### Computed lattice parameter a, density of states near the Fermi level and Fermi velocity of crystals of the CsCl type that contain ruthenium

The table below lists the lattice parameter a, density of states near the Fermi level and Fermi velocity of 6 crystals of the CsCl type that contain ruthenium, all calculated with WC in GPAW.

```
crystal,a (Å),DOS within 0.2 eV of the Fermi level (states/eV per atom),mean Fermi velocity (×10⁵ m/s)
NiRu,2.887,1.15,4.2
CoRu,2.896,1.70,3.2
FeRu,2.926,1.28,4.1
MnRu,2.960,0.64,5.0
GaRu,3.000,0.90,4.8
HfRu,3.217,0.22,6.4
```

The density of states near the Fermi level spans from 0.22 states/eV per atom for HfRu up to 1.70 states/eV per atom for CoRu. Sorting the crystals by Fermi velocity gives exactly the reverse of the order by density of states near the Fermi level, with no exception.